**Results for crystals of three elements: net spin moment per atom and elastic constant C11**

Below are 6 crystals of three elements with their net spin moment per atom and elastic constant C11, each calculated with PBEsol using VASP 6.6.1.

```json
[
  {"crystal": "MnNi2Ge (Heusler)", "net moment per atom (μB)": 0.9, "C11 (GPa)": 187.3},
  {"crystal": "Mn3AlNi4 (Im-3m)", "net moment per atom (μB)": 1.6, "C11 (GPa)": 163.6},
  {"crystal": "Mn3AlPt4 (Im-3m)", "net moment per atom (μB)": 1.6, "C11 (GPa)": 132.8},
  {"crystal": "CaFeH3 (cubic perovskite)", "net moment per atom (μB)": 0.2, "C11 (GPa)": 221.6},
  {"crystal": "TaVO4 (I-4m2)", "net moment per atom (μB)": 0.3, "C11 (GPa)": 385.7},
  {"crystal": "CrGaCo2 (Heusler)", "net moment per atom (μB)": 0.8, "C11 (GPa)": 272.9}
]
```

In this table, TaVO4 has the highest elastic constant C11, at 385.7 GPa, and Mn3AlPt4 the lowest, at 132.8 GPa. On the whole, a larger net spin moment per atom goes with a lower elastic constant C11, but not in every case.

The trend does not hold for TaVO4 and CaFeH3. With 0.3 μB against 0.2 μB, TaVO4 has the larger net spin moment per atom, and still its elastic constant C11, at 385.7 GPa, is higher than that of CaFeH3, at 221.6 GPa. The 3 crystals that contain manganese have a mean elastic constant C11 of 161.2 GPa, and the others one of 293.4 GPa.